# Computed mean nearest-neighbour distance and density of crystals that contain silicon

Using SevenNet 0.13.0 at the SevenNet-l3i5 level, we obtain the mean nearest-neighbour distance and density of 14 crystals that contain silicon, listed in the table. Unlike the other columns, the mean atomic mass results from the formula alone.

| crystal | structure | mean nearest-neighbour distance (Å) | mean atomic mass (u) | density (g/cm³) |
|---|---|---|---|---|
| SiGeO4 | Pmn2_1 | 1.8287 | 27.5 | 5.159 |
| SiGeN2O | Cm | 1.7178 | 28.9 | 3.690 |
| Zr3SiO8 | P2/m | 1.9791 | 35.8 | 4.967 |
| HfSi2SnO8 | Cmm2 | 1.8457 | 40.1 | 6.507 |
| CoMoSi4 | P4/mmm | 2.4056 | 44.5 | 5.150 |
| Co3IrSi8 | Cmmm | 2.3191 | 49.5 | 6.124 |
| Hf2SiGe3N8 | Cm | 1.9623 | 51.1 | 7.582 |
| Ni2SiGe | P2_1 | 2.3645 | 54.5 | 7.369 |
| Si3Pb3N8 | R3 | 1.8505 | 58.4 | 7.336 |
| Si3Ge4Sn | Fmm2 | 2.4273 | 61.7 | 4.338 |
| Ce2NiSi3 | P-6m2 | 2.5808 | 70.5 | 6.087 |
| SiSn | R-3m | 2.5938 | 73.4 | 4.432 |
| Ti2Ta5SiC6 | R3m | 2.2332 | 78.6 | 11.070 |
| Ir2SiGe | Pmn2_1 | 2.4740 | 121.3 | 13.394 |

Sorting by mean nearest-neighbour distance, we find that the mean atomic mass mostly rises along with it. CoMoSi4 departs from this tendency. Its mean nearest-neighbour distance is larger than that of Si3Pb3N8 (2.4056 Å against 1.8505 Å), but its mean atomic mass is lower (44.5 u against 58.4 u). The mean nearest-neighbour distance is largest for SiSn, at 2.5938 Å, and smallest for SiGeN2O, at 1.7178 Å.